### Hydrogen interstitials in crystals that contain oxygen, calculated maximum gap near the Fermi level and maximum shift of a host atom

Calculations with PBEsol in Quantum ESPRESSO gave maximum gap near the Fermi level and maximum shift of a host atom for 12 hydrogen interstitials in crystals that contain oxygen, as tabulated below.

| crystal | crystal structure | defect | max. gap near the Fermi level (eV) | max. shift of a host atom (Å) |
|---|---|---|---|---|
| LiNbO3 | R-3 | H interstitial, cell of 41 atoms | 3.1 | 0.350 |
| BaTiSi3O9 | P-6c2 | H interstitial, cell of 29 atoms | 3.6 | 0.309 |
| Zn2SiO4 | I-42d | H interstitial, cell of 29 atoms | 2.6 | 0.303 |
| Mg2ZnO3 | P-3m1 | H interstitial, +3% biaxial strain in the (0001) plane, cell of 25 atoms | 2.4 | 0.299 |
| MgZnO2 | P-4m2 | H interstitial, cell of 33 atoms | 1.8 | 0.295 |
| GeO2 | P4_2/mnm | H interstitial, cell of 25 atoms | 1.8 | 0.260 |
| ZrHfO4 | Pc | H interstitial, cell of 25 atoms | 3.8 | 0.255 |
| MgGa2O4 | Imma | H interstitial, cell of 29 atoms | 2.5 | 0.251 |
| BaTiO3 | Amm2 | H interstitial, cell of 31 atoms | 1.9 | 0.215 |
| LaCuSO | P4/nmm | H interstitial, cell of 33 atoms | 1.4 | 0.205 |
| NbAlPb2O6 | Pmm2 | H interstitial, cell of 31 atoms | 1.3 | 0.201 |
| Au2O3 | Fdd2 | H interstitial, cell of 31 atoms | 0.7 | 0.128 |

Maximum shift of a host atom is largest for the H interstitial in LiNbO3 (0.350 Å) and smallest for the H interstitial in Au2O3 (0.128 Å). The table shows a tendency for maximum gap near the Fermi level to be larger where maximum shift of a host atom is larger. The H interstitial in Zn2SiO4 and the H interstitial in ZrHfO4 run against this tendency. The H interstitial in Zn2SiO4 has the larger maximum shift of a host atom, 0.303 Å against 0.255 Å, yet its maximum gap near the Fermi level is smaller: 2.6 eV against 3.8 eV.